### Substitution energy and distance to the site's neighbours calculated for antimony-doped crystals

Calculations with LDA, run in GPAW 26.7.0, gave the substitution energy and distance to the site's neighbours of 12 antimony-doped crystals, which are listed in the table.

```
crystal	crystal structure	defect	substitution energy (eV)	mean distance to neighbours (Å)
ZnS	R3m	Sb-doped, cell of 24 atoms	3.26	2.49
WTe2	–	Sb-doped, sheet, cell of 36 atoms	3.13	2.88
SrLi2GeS4	I-42m	Sb-doped, +0.8% biaxial strain in the (001) plane, cell of 32 atoms	1.93	2.44
Si2Ge	P3m1	Sb-doped, cell of 36 atoms	1.01	2.55
Ge2SnTe2Se	P3m1	Sb-doped, cell of 24 atoms	0.62	3.04
Ge3C	R3m	Sb-doped, cell of 28 atoms	0.56	2.47
Ti4GeC3	P-43m	Sb-doped, cell of 32 atoms	-0.04	2.53
Cd2TeSe	P3m1	Sb-doped, cell of 36 atoms	1.45	2.69
SiGe9	R3m	Sb-doped, cell of 30 atoms	0.86	2.62
SiGe	P3m1	Sb-doped, cell of 36 atoms	0.93	2.58
SiGe4Sn3	P-43m	Sb-doped, cell of 32 atoms	0.69	2.65
Si7Ge	P-43m	Sb-doped, cell of 32 atoms	0.84	2.55
```

In this table, the distance to the site's neighbours and the substitution energy showed no clear relation. In this set, the substitution energy was highest for Sb-doped ZnS, with 3.26 eV, and lowest for Sb-doped Ti4GeC3, with −0.04 eV. Splitting the table gave a mean substitution energy of 0.82 eV for the 9 crystals that contain germanium and of 2.61 eV for the rest.

All defects were treated as neutral. Their energies were taken relative to the pure elements, with which the atoms were exchanged.